### Worked example: reflectance at 589 nm, onset of strong absorption and refractive index at 193 nm of crystals of three elements

Here we look at 18 crystals of three elements. Their reflectance at 589 nm, onset of strong absorption and refractive index at 193 nm were calculated with r2SCAN (shifted to the evGW0@r2SCAN gap), using VASP 6.6.1, and are collected in the table. The mean atomic mass is taken from the formula, not computed in the calculations.

```
crystal         structure  mean atomic mass (u)  reflectance at 589 nm (%)  onset of absorption above 10 per μm (eV)  refractive index at 193 nm
MgAs3P                 Pc                 56.01                       34.3                                     2.210                         1.9
MgAs2P2            P2_1/c                 47.22                       32.3                                     2.360                         2.2
Mg2AsP7                P1                 34.04                       29.4                                     2.804                         2.6
Ge2PN3               P2_1                 36.38                       27.6                                     2.725                         2.5
InAgSe2             I-42d                 95.16                       25.2                                     2.144                         2.4
W3MoO12              I4mm                 52.47                       22.8                                     2.396                         1.2
Si2PN3               P2_1                 21.53                       20.1                                     3.872                         3.0
PbTiO3   cubic perovskite                 60.61                       19.8                                     4.375                         2.5
PbZrO3   cubic perovskite                 69.28                       19.3                                     3.760                         2.6
HfPbO3   cubic perovskite                 86.74                       18.4                                     3.900                         2.7
SnPbO3   cubic perovskite                 74.78                       15.2                                     4.770                         2.1
YAlO3    cubic perovskite                 32.78                       10.5                                     6.732                         2.5
VTlF8                Amm2                 40.73                        6.2                                     6.283                         2.3
NbTlF8               Amm2                 44.93                        5.3                                     6.618                         1.9
TaTlF8               Amm2                 53.73                        5.0                                     6.605                         1.8
RbCdF3   cubic perovskite                 50.97                        3.0                                     8.795                         1.5
KCdF3    cubic perovskite                 41.70                        2.6                                     8.924                         1.5
NaCdF3   cubic perovskite                 38.48                        2.0                                     8.565                         1.4
```

In this set, no crystal has a reflectance at 589 nm above that of MgAs3P (34.3 %), and none has one below that of NaCdF3 (2.0 %). Crystals with a higher onset of strong absorption mostly have a lower reflectance at 589 nm. Not every pair follows this. Although MgAs2P2 has a higher onset of strong absorption than InAgSe2 (2.360 eV against 2.144 eV), its reflectance at 589 nm is higher (32.3 % against 25.2 %).